What follows is a table of mean nearest-neighbour distance, density and formation energy for 18 crystals of space group R3m, computed with r2SCAN+rVV10 in the unnamed code.

| crystal | mean nearest-neighbour distance (Å) | density (g/cm³) | formation energy (eV/atom) |
|---|---|---|---|
| CuGeAsSe | 2.36 | 5.611 | −0.18 |
| MgZnO2 | 1.96 | 4.304 | −2.26 |
| GePb5C4 | 2.33 | 9.260 | 1.24 |
| GeSn4C3 | 2.24 | 6.510 | 0.71 |
| GePb4C3 | 2.34 | 9.091 | 1.20 |
| Ge2BiSbSe5 | 2.74 | 6.164 | −0.25 |
| In5Sb3P2 | 2.66 | 5.388 | −0.20 |
| Ti3Cu7Mo3 | 2.50 | 8.416 | 0.06 |
| CuPdSiGe3 | 2.47 | 6.861 | 0.04 |
| CuPdSi2Ge2 | 2.47 | 6.312 | 0.05 |
| ZnBe3Te3S | 2.31 | 4.884 | −0.58 |
| SnPbSeS | 2.94 | 6.829 | −0.58 |
| SiPbSb2 | 2.66 | 5.630 | 0.23 |
| GePbAs2 | 2.50 | 5.891 | 0.07 |
| Zn2AsBr | 2.42 | 4.784 | −0.49 |
| In4Se3S | 2.61 | 5.275 | −0.67 |
| Si3Ge2Sn2C3 | 2.14 | 5.176 | 0.34 |
| Al5As3P2 | 2.40 | 3.214 | −0.65 |

Of the crystals in the table, GePb5C4 has the highest formation energy (1.24 eV/atom) and MgZnO2 the lowest formation energy (−2.26 eV/atom). On the whole, the formation energy goes up with the density: where the density is higher, the formation energy is mostly higher too. An example that does not fit is SnPbSeS, whose density of 6.829 g/cm³ is higher than the 5.176 g/cm³ of Si3Ge2Sn2C3, while its formation energy, at −0.58 eV/atom, is lower than the 0.34 eV/atom of Si3Ge2Sn2C3.